**Summary of mean nearest-neighbour distance and density across crystals of space group P3m1**

Calculated mean nearest-neighbour distance and density for 12 crystals of space group P3m1 are tabulated here. Method: PBEsol, program: Quantum ESPRESSO. Unlike the other columns, the mean atomic mass needs no calculation: the formula fixes it.

| crystal | mean nearest-neighbour distance (Å) | density (g/cm³) | mean atomic mass (u) |
|---|---|---|---|
| BaSrCdAs2 | 2.978 | 5.446 | 97.44 |
| SrAl2CdSb | 2.812 | 4.635 | 75.15 |
| Ba3SrTaNbSe9 | 2.696 | 5.415 | 98.95 |
| Mg2HgTe2Se | 2.688 | 5.104 | 97.23 |
| Si7Sn | 2.381 | 3.040 | 39.41 |
| Ge11C | 2.335 | 5.342 | 67.58 |
| La3ScO6 | 2.293 | 6.271 | 55.77 |
| CsRbHfF6 | 2.219 | 5.146 | 56.76 |
| HfMoN2 | 2.209 | 11.734 | 75.61 |
| ZrVCN | 2.153 | 6.604 | 42.05 |
| CrMoCN | 2.064 | 8.001 | 43.49 |
| HfHgCO | 2.025 | 10.058 | 101.77 |

Where the mean nearest-neighbour distance is larger, the density is lower in most cases. BaSrCdAs2 and Si7Sn run against this: BaSrCdAs2 has the larger mean nearest-neighbour distance (2.978 Å against 2.381 Å), yet its density is higher, 5.446 g/cm³ against 3.040 g/cm³. Ba3SrTaNbSe9 against CsRbHfF6 breaks the tendency too. The mean nearest-neighbour distance of Ba3SrTaNbSe9 is larger (2.696 Å vs. 2.219 Å), but its density, 5.415 g/cm³, is higher than the 5.146 g/cm³ of CsRbHfF6. CsRbHfF6 (mean nearest-neighbour distance 2.219 Å, density 5.146 g/cm³) and HfMoN2 (mean nearest-neighbour distance 2.209 Å, density 11.734 g/cm³) match in mean nearest-neighbour distance but not in density. Caveat: the calculations say nothing on whether all these crystals can be made, and some are paper crystals only.